We calculate the formation energy and density of 11 crystals of space group R-3m that contain carbon with PBEsol, using GPAW, and collect the values in the table below. The mean atomic mass is given by the formula and is not a calculated result.

```
crystal   formation energy (eV/atom)  mean atomic mass (u)  density (g/cm³)
K2CaC2O6                     −2.0854                    22            2.644
Nb2CN                        −0.9600                    53            8.153
HfTaC2                       −0.8771                    96           13.748
ZrTaC2                       −0.8633                    74           10.475
TiTaC2                       −0.8435                    63           10.018
TiNbC2                       −0.8102                    41            6.538
TiVC2                        −0.7097                    31            5.468
NbVC2                        −0.5314                    42            7.021
TiMoC2                       −0.5217                    42            6.988
YNbC2                        −0.5176                    51            6.658
MgB12C2                      −0.0289                    12            2.566
```

The mean atomic mass and the density largely go together: a higher mean atomic mass usually comes with a higher density. The tendency does not hold for YNbC2 and NbVC2. With 51 u against 42 u, YNbC2 has the higher mean atomic mass, yet its density is lower: 6.658 g/cm³ against 7.021 g/cm³.

What makes YNbC2 less dense than NbVC2 is the space its atoms occupy, 12.8 Å³ per atom against 9.9 Å³. This more than compensates for their higher mean mass. The density ranges from 2.566 g/cm³ for MgB12C2 to 13.748 g/cm³ for HfTaC2. Along the series TiTaC2 10.018 g/cm³, ZrTaC2 10.475 g/cm³, HfTaC2 13.748 g/cm³, in which a single element descends its group, each step raises the density.